Using VASP and the PBEsol method, we computed the mean nearest-neighbour distance, density of states near the Fermi level and work function for 8 films with (110) faces, and the table gathers them in one place.

| crystal | crystal structure | film | mean nearest-neighbour distance (Å) | DOS within 0.2 eV of the Fermi level (states/eV per atom) | work function (eV) |
|---|---|---|---|---|---|
| Cs(110) | fcc | 13.4 Å | 5.3637 | 1.18 | 2.0 |
| ZrCd2(110) | I4/mmm | 4.4 Å | 2.9559 | 1.34 | 3.9 |
| In(110) | I4/mmm | 13.5 Å | 3.2270 | 0.51 | 4.0 |
| VRuSi(110) | half-Heusler | 10.0 Å | 2.3865 | 1.11 | 4.2 |
| NbW4(110) | I4/mmm | 4.5 Å | 2.5810 | 1.11 | 4.6 |
| AlGaAu(110) | half-Heusler | 8.5 Å | 2.6049 | 0.45 | 4.7 |
| CoNi2Cu2(110) | I4/mmm | 6.9 Å | 2.3885 | 1.38 | 4.8 |
| CoNi3B2(110) | Fmm2 | 7.2 Å | 2.0187 | 0.89 | 5.0 |

There is a general tendency in the table for a larger mean nearest-neighbour distance to go along with a smaller work function. The tendency does not hold everywhere. Compared with VRuSi(110), AlGaAu(110) has a larger mean nearest-neighbour distance (2.6049 Å against 2.3865 Å) but a larger work function (4.7 eV against 4.2 eV). The largest mean nearest-neighbour distance belongs to Cs(110) (5.3637 Å), while CoNi3B2(110) has the smallest (2.0187 Å).